For 12 crystals of space group I4/mmm, the density and volume per atom were calculated with VASP at the PBEsol level and are given in the table. The mean atomic mass given in the table is obtained from the formula, not from the calculations.

```
crystal        mean atomic mass (u)  density (g/cm³)  volume per atom (Å³)
V2Se5                         70.96            3.523                33.449
ScCu2PS2                      44.52            4.152                17.807
KI3                          104.95            4.299                40.538
BaMg2Sb2                      85.89            4.784                29.814
Co4NiSi10                     38.35            5.073                12.553
Al3Fe4                        43.48            5.938                12.158
InO                           65.41            5.977                18.172
Ba2CaNb4PbO12                 54.28            6.834                13.188
Ti3Co2Cu2                     55.51            7.164                12.867
Nd2MnO4                       58.20            7.393                13.073
CeGa2Ni2                      79.39            8.077                16.322
GaHg3                        167.87           12.436                22.415
```

Crystals with a larger volume per atom mostly also have a higher mean atomic mass. One exception is ScCu2PS2. Its volume per atom is larger than that of Nd2MnO4 (17.807 Å³ against 13.073 Å³), but its mean atomic mass, 44.52 u, is lower than that of Nd2MnO4, 58.20 u.